This table holds electron affinity and minimum direct gap for 12 films that contain lead, each obtained from LAK calculations run in VASP. The calculations used structures previously relaxed with PBE.

| crystal | crystal structure | film | electron affinity (eV) | minimum direct gap (eV) |
|---|---|---|---|---|
| SnPb2Se2S(11-20) | P3m1 | 8.6 Å | 3.274 | 1.49 |
| CaPbO2(100) | Pmma | 4.9 Å | 1.350 | 2.46 |
| Na6HgPb2O6(110) | – | 7 Å, Pb at the surface | 3.057 | 1.45 |
| MgPbO2(100) | P4/nmm | 9.6 Å | 3.603 | 1.55 |
| PbSe(110) | rock salt | 13.1 Å | 3.506 | 1.40 |
| SnPbTeSe(11-20) | R3m | 4.5 Å | 3.447 | 1.40 |
| Pb3TeSe2(100) | Immm | 4.5 Å | 3.351 | 1.45 |
| Pb2TeSe(11-20) | R-3m | 9.0 Å | 3.576 | 1.40 |
| Pb2SeS(11-20) | R-3m | 4.3 Å | 3.001 | 2.14 |
| Ca3Pb2Br10(001) | – | 11 Å, Pb at the surface | 3.032 | 3.54 |
| CdPbTeSe(11-20) | R3m | 8.7 Å | 3.245 | 2.20 |
| Pb6SeS5(100) | C2/m | 12.8 Å | 3.107 | 1.61 |

The electron affinity and the minimum direct gap tend to move in opposite directions across the table. The trend breaks for MgPbO2(100) and SnPbTeSe(11-20). Although the electron affinity of MgPbO2(100) is larger, at 3.603 eV against 3.447 eV, its minimum direct gap of 1.55 eV is larger than the 1.40 eV of SnPbTeSe(11-20). CdPbTeSe(11-20) and Na6HgPb2O6(110) also go against the tendency. The electron affinity of CdPbTeSe(11-20) is larger, 3.245 eV compared with 3.057 eV, while the minimum direct gap of CdPbTeSe(11-20) is larger, 2.20 eV compared with 1.45 eV for Na6HgPb2O6(110). Averaged over the 8 crystals that contain selenium, the minimum direct gap is 1.64 eV. The remaining entries average 2.25 eV. The electron affinity barely differs between Pb2SeS(11-20) (3.001 eV) and Ca3Pb2Br10(001) (3.032 eV). The minimum direct gap does: 2.14 eV against 3.54 eV.